Computed maximum atomic spin moment and gap between filled and empty levels for point defects in crystals that contain niobium

The entries in the table are the maximum atomic spin moment and gap between filled and empty levels of 11 point defects in crystals that contain niobium, computed with PBE in CP2K.

<table>
<tr><th>crystal</th><th>crystal structure</th><th>defect</th><th>max. spin moment of an atom (μB)</th><th>gap between filled and empty levels (eV)</th></tr>
<tr><td>Nb2O5</td><td>Pbam</td><td>N-doped, cell of 28 atoms</td><td>0.8</td><td>0.735</td></tr>
<tr><td>NbFeO4</td><td>Cmmm</td><td>Fe-on-Nb antisite, cell of 36 atoms</td><td>4.1</td><td>0.346</td></tr>
<tr><td>NbVO5</td><td>Cc</td><td>5% N</td><td>0.8</td><td>0.594</td></tr>
<tr><td>Nb2MnCoSb2</td><td>R3m</td><td>Nb vacancy (10-fold site), cell of 23 atoms</td><td>2.2</td><td>0.000</td></tr>
<tr><td>SrZrNb2O8</td><td>C2</td><td>Zr interstitial, cell of 25 atoms</td><td>0.7</td><td>0.053</td></tr>
<tr><td>Li2TaNbO6</td><td>Amm2</td><td>W-doped, cell of 40 atoms</td><td>0.8</td><td>0.493</td></tr>
<tr><td>Na2TaNbO6</td><td>R-3</td><td>Na-on-Nb antisite, cell of 40 atoms</td><td>0.4</td><td>0.000</td></tr>
<tr><td>NaNbO3</td><td>R3c</td><td>8.33% N</td><td>0.8</td><td>0.000</td></tr>
<tr><td>TaNbO5</td><td>Cm</td><td>Mo-doped, cell of 28 atoms</td><td>0.9</td><td>0.433</td></tr>
<tr><td>TaNb6N7</td><td>P-6m2</td><td>14.3% F</td><td>0.0</td><td>0.000</td></tr>
<tr><td>LiNbO3</td><td>R3c</td><td>Li-on-Nb antisite, cell of 40 atoms</td><td>1.0</td><td>0.000</td></tr>
</table>

No clear trend links the maximum atomic spin moment to the gap between filled and empty levels among the entries listed. Taking the 4 crystals that contain tantalum as one group and the rest as another, the mean maximum atomic spin moment comes to 0.5 μB and 1.5 μB.